### Transverse speed of sound, bulk modulus and density calculated for crystals that contain gallium

Listed below are 10 crystals that contain gallium together with their transverse speed of sound, bulk modulus and density. These quantities were computed at the GFN1-xTB level, and tblite was used for all calculations.

| crystal | structure | transverse speed of sound (km/s) | bulk modulus (GPa) | density (g/cm³) |
|---|---|---|---|---|
| GaAl3As4 | P3m1 | 2.6 | 65 | 4.21 |
| Al6Ga4In2As3P9 | P1 | 2.9 | 69 | 3.60 |
| Al3Ga2InP6 | P31m | 3.3 | 71 | 3.22 |
| AlGa3O6 | R3 | 2.1 | 138 | 5.34 |
| GaInAsP | Pmm2 | 2.3 | 65 | 4.90 |
| AlGa3As2P2 | Pm | 2.9 | 61 | 4.09 |
| AlGa4As4P | Cm | 2.6 | 57 | 4.56 |
| Al4GaP5 | R3m | 3.9 | 69 | 2.55 |
| Ga2In2AsP3 | Cmm2 | 2.5 | 70 | 4.60 |
| GaAlAs2 | Pmn2_1 | 2.5 | 61 | 4.49 |

Of all entries, Al4GaP5 shows the highest transverse speed of sound (3.9 km/s) and AlGa3O6 the lowest (2.1 km/s). Crystals with a higher density tend to have a lower transverse speed of sound. This tendency does not hold for AlGa4As4P and GaAlAs2. Although AlGa4As4P has the higher density of the two (4.56 g/cm³ against 4.49 g/cm³), its transverse speed of sound, 2.6 km/s, is higher than that of GaAlAs2, 2.5 km/s. The 7 crystals that contain phosphorus have a mean transverse speed of sound of 2.9 km/s, compared with 2.4 km/s for the others. It should be kept in mind that such calculations give no indication of whether every one of these crystals can be synthesized. Some are known only on paper.